# Crystals of four elements: minimum optical phonon frequency, Poisson's ratio, transverse speed of sound and bulk modulus

Below are the minimum optical phonon frequency, Poisson's ratio, transverse speed of sound and bulk modulus for 16 crystals of four elements. I computed every value with PET-OMat-S in UPET.

```
crystal      structure  min. optical phonon at Γ (cm⁻¹)  Poisson's ratio  transverse speed of sound (km/s)  bulk modulus (GPa)
Ba2TaAlO6       P4/mmm                               97            0.230                              3.72                 153
Al8Ni5Cu2Rh       Cmmm                               58            0.311                              3.26                 151
HfVW2Si4            Pm                               77            0.292                              3.01                 187
Mn3Cd2Ni3C2       P4mm                               98            0.294                              2.77                 132
Y3V3Tl2C2        P-4m2                               64            0.237                              2.68                  84
NbCuRhRu          P4mm                              102            0.347                              2.63                 209
TiNiRuW           P4mm                              137            0.336                              2.59                 207
Fe3CoNiPt         P4mm                               80            0.337                              2.50                 185
TaAlRhRu          P4mm                              118            0.347                              2.49                 210
ZrNbNi2Si4        Pmmm                             −169            0.404                              2.23                 144
Ta2NbVSi2         P3m1                               40            0.394                              1.99                 159
GaIn2As2P         Immm                             −126            0.325                              1.97                  60
NiPd2RuSi8          Cm                               59            0.434                              1.87                 137
SnPb2SeS2       I4/mmm                              −38            0.294                              1.84                  49
Y4MgScRh2         R-3m                              −37            0.380                              1.70                  62
In2Au2SnSb         R3m                               18            0.451                              0.83                  62
```

Crystals with a higher bulk modulus mostly have a higher minimum optical phonon frequency as well, though not in every case. I note Ta2NbVSi2 as an exception. Against Mn3Cd2Ni3C2, it has the higher bulk modulus (159 GPa against 132 GPa), while its minimum optical phonon frequency is lower (40 cm⁻¹ against 98 cm⁻¹). TiNiRuW has the highest minimum optical phonon frequency in the table (137 cm⁻¹), and ZrNbNi2Si4 has the lowest minimum optical phonon frequency (−169 cm⁻¹). I split the table: the 4 crystals that contain ruthenium average 104 cm⁻¹ in minimum optical phonon frequency, the remaining ones 14 cm⁻¹.

I have written imaginary phonon frequencies as negative values in the table. A structure with any of them is not stable in this form.